Calculations with PBE+D3(BJ) in VASP gave the effective electron mass and band gap of 10 crystals of space group P1 shown in the table. Mean atomic masses are obtained from the formulas and are independent of the calculations.

| crystal | electron mass (mₑ) | band gap (eV) | mean atomic mass (u) |
|---|---|---|---|
| SbI3Cl3F5 | 2.14 | 1.4 | 58.65 |
| Nb2Br3Cl5 | 2.14 | 0.9 | 60.28 |
| SbI3Cl7F | 2.02 | 1.2 | 64.13 |
| SbI3Cl5F3 | 1.71 | 1.3 | 61.39 |
| YTaIBr7 | 1.51 | 1.2 | 95.61 |
| Sb3As5O12 | 0.99 | 3.2 | 46.59 |
| ZnBe10CdO12 | 0.60 | 3.3 | 19.16 |
| In4SeS3 | 0.26 | 0.8 | 79.30 |
| Ga3InSe4 | 0.18 | 0.7 | 79.98 |
| Se8S | 0.12 | 0.6 | 73.76 |

The largest band gap in the table is that of ZnBe10CdO12 (3.3 eV), the smallest that of Se8S (0.6 eV). The data show a general tendency for band gap to fall as mean atomic mass rises. YTaIBr7 and Se8S do not follow this tendency. The mean atomic mass of YTaIBr7 is higher (95.61 u vs. 73.76 u), yet its band gap is larger than that of Se8S (1.2 eV vs. 0.6 eV). Mean band gap: 0.7 eV for the 3 crystals that contain selenium, 1.8 eV for the rest.